# Crystals of four elements compared by minimum direct gaps

The table lists the minimum direct gaps of 17 crystals of four elements, calculated with r2SCAN in VASP 6.6.1. A relaxation with LDA precedes these calculations and supplies the structures. The calculations do not produce the mean atomic mass. It follows from the formula.

```json
[
  {"crystal": "La2YAlO6 (R-3)", "mean atomic mass (u)": 48.97, "minimum direct gap (eV)": 4.953},
  {"crystal": "MgHfBi2O6 (R3)", "mean atomic mass (u)": 71.67, "minimum direct gap (eV)": 3.597},
  {"crystal": "Ba2TiSnO6 (Amm2)", "mean atomic mass (u)": 53.72, "minimum direct gap (eV)": 3.369},
  {"crystal": "MgTiBi2O6 (R3)", "mean atomic mass (u)": 58.61, "minimum direct gap (eV)": 3.048},
  {"crystal": "Sr3ZrTi2O9 (P-3m1)", "mean atomic mass (u)": 39.59, "minimum direct gap (eV)": 2.991},
  {"crystal": "Sr2TaBiO6 (I4/m)", "mean atomic mass (u)": 66.12, "minimum direct gap (eV)": 2.916},
  {"crystal": "Ca2TaBiO6 (I4/m)", "mean atomic mass (u)": 56.61, "minimum direct gap (eV)": 2.751},
  {"crystal": "KTlTeCl6 (P4_2/mmc)", "mean atomic mass (u)": 64.86, "minimum direct gap (eV)": 2.728},
  {"crystal": "Cs4WTeO6 (P3)", "mean atomic mass (u)": 78.26, "minimum direct gap (eV)": 2.714},
  {"crystal": "ZrTiPb2O6 (Amm2)", "mean atomic mass (u)": 64.95, "minimum direct gap (eV)": 2.602},
  {"crystal": "HfTiPb2O6 (P4/m)", "mean atomic mass (u)": 73.68, "minimum direct gap (eV)": 2.508},
  {"crystal": "HfTi2Pb3O9 (Cmmm)", "mean atomic mass (u)": 69.32, "minimum direct gap (eV)": 2.488},
  {"crystal": "Sr2ScNbO6 (Amm2)", "mean atomic mass (u)": 40.91, "minimum direct gap (eV)": 1.825},
  {"crystal": "ZrTiGe2O6 (P4/mmm)", "mean atomic mass (u)": 38.03, "minimum direct gap (eV)": 1.817},
  {"crystal": "AlCuC2O6 (R-3)", "mean atomic mass (u)": 21.05, "minimum direct gap (eV)": 1.493},
  {"crystal": "Cs2Nb2I3Br3 (Amm2)", "mean atomic mass (u)": 107.20, "minimum direct gap (eV)": 1.073},
  {"crystal": "Cs4VTlP4 (I222)", "mean atomic mass (u)": 91.09, "minimum direct gap (eV)": 0.588}
]
```

The data give no clear link between the minimum direct gap and the mean atomic mass. Splitting the table, we find a mean minimum direct gap of 1.458 eV for the 3 crystals that contain caesium and of 2.792 eV for all others. Of all entries, La2YAlO6 has the largest minimum direct gap, at 4.953 eV, and Cs4VTlP4 the smallest minimum direct gap, at 0.588 eV.